Calculated density and volume per atom, crystals of space group Cmmm

The following table holds density and volume per atom of 16 crystals of space group Cmmm, as computed with PBEsol in VASP. The mean atomic mass follows from the formula of each crystal and is no output of the calculations.

| crystal | mean atomic mass (u) | density (g/cm³) | volume per atom (Å³) |
|---|---|---|---|
| Mn2NiPt | 90.9 | 11.361 | 13.29 |
| TaIrO4 | 72.9 | 10.771 | 11.23 |
| Fe9PtSn2 | 77.9 | 10.078 | 12.84 |
| ZrHfNi8As4 | 74.2 | 9.535 | 12.92 |
| Fe7Ni | 56.2 | 8.479 | 11.01 |
| Nb2CN | 53.0 | 8.170 | 10.76 |
| SnPb2Se3 | 128.3 | 7.678 | 27.76 |
| MgCd3O4 | 53.2 | 7.233 | 12.21 |
| Sr3ZrHf2O9 | 57.0 | 6.825 | 13.87 |
| TaNbAl2O8 | 38.0 | 6.108 | 10.33 |
| Y2AlGaN4 | 41.3 | 5.562 | 12.34 |
| ScAl2InN4 | 33.7 | 5.418 | 10.34 |
| Ti2CN | 30.4 | 5.272 | 9.59 |
| ScTi3C4 | 29.6 | 4.705 | 10.44 |
| Ba3MgSi8 | 55.1 | 3.909 | 23.40 |
| Rb6BrCl5 | 64.2 | 3.536 | 30.13 |

The table shows the mean atomic mass mostly following the volume per atom: larger volume per atom, higher mean atomic mass. Compare Ba3MgSi8 with TaIrO4: the volume per atom of Ba3MgSi8 is larger (23.40 Å³ against 11.23 Å³), and still its mean atomic mass is lower, at 55.1 u against 72.9 u.